For 7 crystals of space group P3m1 that contain phosphorus, the table gives the phonon-limited hole mobility at 300 K and c-axis phonon-limited electron mobility at 300 K as calculated in Quantum ESPRESSO at the PBEsol level. For the mobility, the bands were fitted to HSE06 in VASP, and the electron–phonon couplings come from a GGA in Quantum ESPRESSO.

```
crystal  hole mobility at 300 K (cm²/(V s))  c-axis phonon-limited electron mobility at 300 K (cm²/(V s))
AlB2PN2                               82.35                                                         212.2
Al3AsP2                              147.65                                                         489.0
GaAlP2                               165.02                                                         426.9
AlBPN                                185.02                                                         477.4
In3AsP2                              290.67                                                        5706.9
InBSbP                               706.99                                                         485.3
GaBSbP                              1829.46                                                         153.7
```

Of all entries, In3AsP2 has the highest c-axis phonon-limited electron mobility at 300 K (5706.9 cm²/(V s)) and GaBSbP the lowest c-axis phonon-limited electron mobility at 300 K (153.7 cm²/(V s)). Knowing the phonon-limited hole mobility at 300 K of a crystal in this table tells little about its c-axis phonon-limited electron mobility at 300 K. The 4 crystals that contain boron have a mean c-axis phonon-limited electron mobility at 300 K of 332.1 cm²/(V s), the others a mean of 2207.6 cm²/(V s).